Calculated band gaps for 9 crystals of space group C2/m that contain oxygen. Method: PBEsol. Code: VASP. Crystal structures: relaxed with PBE first. The values here were calculated on those. Mean atomic mass was taken from the chemical formula. No calculation involved. Band gaps here come from PBEsol. They are usually smaller than measured values.

\begin{tabular}{lrr}
\hline
crystal & mean atomic mass (u) & band gap (eV) \\
\hline
Cd2As2O7 & 44.2 & 1.4 \\
ScGaO3 & 32.5 & 3.8 \\
HfWO4 & 71.1 & 0.0 \\
ScAlO3 & 24.0 & 4.0 \\
La4NiPdO8 & 60.6 & 0.0 \\
ScInO3 & 41.6 & 2.8 \\
Mg2Ti3O8 & 24.6 & 2.4 \\
Al2O3 & 20.4 & 4.2 \\
NaTi2BiO6 & 42.4 & 2.7 \\
\hline
\end{tabular}

One element changes down a group: ScAlO3 4.0 eV, ScGaO3 3.8 eV, ScInO3 2.8 eV. Band gap falls at each step. Most crystals here follow one pattern. The higher the mean atomic mass, the smaller the band gap. A few break it. ScInO3 and Mg2Ti3O8 go against this. Mean atomic mass: 41.6 u for ScInO3, 24.6 u for Mg2Ti3O8. Band gap: 2.8 eV for ScInO3, 2.4 eV for Mg2Ti3O8. So ScInO3 has the higher mean atomic mass but the larger band gap. Average band gap: 3.5 eV over the 3 crystals that contain scandium, 1.8 eV over all others.